### Table of band gap, mean nearest-neighbour distance and density for crystals that contain zirconium

The table below gives the band gap, mean nearest-neighbour distance and density for 8 crystals that contain zirconium, all of them calculated with PBE+D3(BJ) in the unnamed plane-wave code.

```json
[
  {"crystal": "Zr3Hf4TiS16", "structure": "P-3m1", "band gap (eV)": 0.41, "mean nearest-neighbour distance (Å)": 2.51, "density (g/cm³)": 5.0},
  {"crystal": "ZrHfS4", "structure": "P-3m1", "band gap (eV)": 0.72, "mean nearest-neighbour distance (Å)": 2.55, "density (g/cm³)": 5.1},
  {"crystal": "ZrPtSe4", "structure": "P2/c", "band gap (eV)": 0.32, "mean nearest-neighbour distance (Å)": 2.57, "density (g/cm³)": 7.4},
  {"crystal": "ZrHf2S6", "structure": "P-3m1", "band gap (eV)": 0.74, "mean nearest-neighbour distance (Å)": 2.55, "density (g/cm³)": 5.4},
  {"crystal": "ZrHfTiN3", "structure": "P3m1", "band gap (eV)": 0.00, "mean nearest-neighbour distance (Å)": 2.20, "density (g/cm³)": 9.1},
  {"crystal": "ZrHfTaSe6", "structure": "Cm", "band gap (eV)": 0.00, "mean nearest-neighbour distance (Å)": 2.63, "density (g/cm³)": 7.4},
  {"crystal": "Zr3TiSe7S", "structure": "P3m1", "band gap (eV)": 0.00, "mean nearest-neighbour distance (Å)": 2.63, "density (g/cm³)": 5.5},
  {"crystal": "Zr3TiSe8", "structure": "Pmm2", "band gap (eV)": 0.22, "mean nearest-neighbour distance (Å)": 2.56, "density (g/cm³)": 5.3}
]
```

The crystals Zr3Hf4TiS16 and ZrHfS4 have nearly the same density, 5.0 g/cm³ and 5.1 g/cm³, yet their band gaps differ clearly, 0.41 eV against 0.72 eV. I observe a general tendency for the band gap to be smaller in crystals whose density is higher, with some exceptions. This does not hold for ZrHf2S6 and Zr3Hf4TiS16. Although ZrHf2S6 has the higher density (5.4 g/cm³ against 5.0 g/cm³), its band gap (0.74 eV) is larger than that of Zr3Hf4TiS16 (0.41 eV). Averaged over the 4 crystals that contain sulfur, the band gap is 0.47 eV. For the other crystals the mean is 0.14 eV. The present results do not establish that every crystal considered here can be synthesized. Some of them are known only from calculations.